Degree of spin polarisation near the Fermi level, net spin moment per atom and c-axis Drude plasma energy of crystals of space group P4mm

For 14 crystals of space group P4mm, the table gives degree of spin polarisation near the Fermi level, net spin moment per atom and c-axis Drude plasma energy as calculated with PBE in VASP 6.6.1.

| crystal | degree of spin polarisation (%) | net moment per atom (μB) | c-axis Drude plasma energy (eV) |
|---|---|---|---|
| CoNi2Pt | 69.64 | 0.8 | 5.17 |
| Co2NiAg | 66.47 | 1.0 | 5.29 |
| CoNiPdPt | 64.73 | 0.8 | 5.36 |
| TiCoCuRu | 54.44 | 0.3 | 4.40 |
| Fe2PdPt | 50.56 | 1.6 | 4.61 |
| AlCoNiPt | 46.06 | 0.3 | 4.26 |
| Mn2PdPt | 40.77 | 1.6 | 4.33 |
| TiAlCoIr | 40.72 | 0.3 | 3.45 |
| TiNbCoRu | 21.83 | 0.4 | 3.77 |
| TiCoCuPd | 21.82 | 0.0 | 2.80 |
| CoRuSiGe | 19.50 | 0.2 | 3.85 |
| TiCoNiAg | 16.76 | 0.0 | 2.65 |
| MnFe2Ni | 14.89 | 0.8 | 4.21 |
| TiGaCoNi | 14.07 | 0.2 | 2.63 |

In most cases, the c-axis Drude plasma energy is higher where the degree of spin polarisation near the Fermi level is higher. Compare TiAlCoIr with MnFe2Ni: TiAlCoIr has the higher degree of spin polarisation near the Fermi level, 40.72 % against 14.89 %, and still its c-axis Drude plasma energy (3.45 eV) is lower than that of MnFe2Ni (4.21 eV). The c-axis Drude plasma energy is highest for CoNiPdPt (5.36 eV) and lowest for TiGaCoNi (2.63 eV). The 6 crystals that contain titanium have a mean c-axis Drude plasma energy of 3.28 eV, the others one of 4.63 eV.

As with any calculation of this kind, there is no indication of whether all these crystals can be made. Some exist only on paper.